**Crystals that contain gallium: effective hole mass, band gap and volume per atom**

We calculated the effective hole mass, band gap and volume per atom of 12 crystals that contain gallium with AM05, using VASP, and list them in the table. The column with the mean atomic mass comes from the formula of each crystal, not from the calculations.

```
crystal,hole mass (mₑ),band gap (eV),mean atomic mass (u),volume per atom (Å³)
AlGa2Sb3 (I-4m2),0.07,0.37,88.6,29.03
AlGaInAs3 (C222_1),0.10,0.55,72.7,24.61
AlGa2As3 (Imm2),0.13,0.92,65.2,22.87
GaInP2 (P-4m2),0.17,0.97,61.6,22.72
GaP (zinc blende),0.21,1.54,50.3,20.12
Ga3In2P5 (R3m),0.22,0.85,59.4,22.24
AlGa4P5 (I-4m2),0.24,1.52,46.1,20.23
GaB2PN2 (I-4m2),0.33,0.78,25.1,9.52
AlGaIn2Se4 (Pm),0.44,1.07,80.3,24.69
Y2Ga3N5 (R-3m),0.66,1.23,45.7,11.33
Cs2GaBSe6 (P2_1),1.63,1.74,82.0,32.45
LaAlGa2O6 (R3),1.96,3.07,40.1,10.81
```

Crystals with a larger band gap tend to have a larger effective hole mass as well. GaInP2 and GaB2PN2 provide a counterexample. The band gap of GaInP2 is larger (0.97 eV against 0.78 eV), but the effective hole mass of GaInP2 is smaller (0.17 mₑ against 0.33 mₑ). Another counterexample follows from comparing GaP with AlGaIn2Se4. Although the band gap of GaP is larger (1.54 eV against 1.07 eV), the effective hole mass of GaP is smaller, with 0.21 mₑ compared with 0.44 mₑ for AlGaIn2Se4.